**Calculated minimum direct gaps for crystals that contain germanium**

What follows are calculated minimum direct gaps for 8 crystals that contain germanium. I did the calculations in the unnamed code at the HSE06 level. The structures themselves come from an earlier relaxation with LDA. The column with the mean atomic mass is taken from the formula, not from the calculations.

```
crystal,structure,mean atomic mass (u),minimum direct gap (eV)
SiGeO4,P-6m2,27.45,6.3
MgGeO3,R-3,28.99,6.3
ZrSiGe2O8,C2/m,32.71,4.4
YNbSiGeO8,I-4m2,34.21,4.9
Si3Ge,P2/m,39.22,1.2
YNbSiGeS8,I-4m2,44.92,1.7
SiGe,zinc blende,50.36,2.8
Si2Ge3Sn,P3m1,65.46,0.5
```

The 4 crystals that contain oxygen have a mean minimum direct gap of 5.5 eV. For the others it is 1.5 eV. As far as I can see, mean atomic mass tends to drop as minimum direct gap rises in this set. An exception I noticed is SiGe: its minimum direct gap of 2.8 eV is above the 1.2 eV of Si3Ge, but its mean atomic mass, 50.36 u, is higher than the 39.22 u I get for Si3Ge.